Results for crystals of space group P-3m1 that contain tin: mean nearest-neighbour distance, density and formation energy

Calculations with SevenNet-l3i5 in SevenNet 0.13.0 have given us the mean nearest-neighbour distance, density and formation energy of 15 crystals of space group P-3m1 that contain tin, which are set out in the table below. The mean atomic mass in the table is not a result of the calculations but follows directly from the formula.

| crystal | mean nearest-neighbour distance (Å) | mean atomic mass (u) | density (g/cm³) | formation energy (eV/atom) |
|---|---|---|---|---|
| HgSnPb4S6 | 2.9282 | 111.7 | 7.2 | -0.42 |
| GeSn2S3 | 2.8396 | 67.7 | 4.8 | -0.34 |
| Zn2SnTeSe2 | 2.7784 | 89.2 | 6.3 | -0.32 |
| CuAu2Sn3 | 2.7537 | 135.6 | 10.1 | -0.14 |
| Cu3AuSn4 | 2.6500 | 107.8 | 8.8 | -0.06 |
| Ca9GeSn2O3 | 2.6040 | 47.9 | 3.6 | -1.61 |
| SiSn | 2.5687 | 73.4 | 4.3 | 0.17 |
| ZnSn2O3 | 2.3696 | 58.5 | 6.9 | -0.91 |
| Ba3Zr2SnO9 | 2.2845 | 57.1 | 6.3 | -2.90 |
| Ba3ZrSn2O9 | 2.2676 | 59.0 | 6.6 | -2.55 |
| Ba3RuSn2O9 | 2.2323 | 59.6 | 6.9 | -2.00 |
| Sr3Nb2SnO9 | 2.2067 | 47.4 | 5.7 | -2.53 |
| Al2SnC2 | 2.1765 | 39.3 | 4.8 | 0.38 |
| Nb2SnPb3O9 | 2.1496 | 71.3 | 7.4 | -1.74 |
| Ca3Nb2SnO9 | 2.1139 | 37.9 | 4.2 | -2.45 |

The mean nearest-neighbour distance ranges from 2.1139 Å for Ca3Nb2SnO9 up to 2.9282 Å for HgSnPb4S6. As the mean atomic mass becomes higher, the mean nearest-neighbour distance generally becomes larger as well, though a few crystals may depart from this pattern. Against this trend, Nb2SnPb3O9 combines a higher mean atomic mass than Ca9GeSn2O3 (71.3 u versus 47.9 u) with a mean nearest-neighbour distance that is smaller (2.1496 Å versus 2.6040 Å).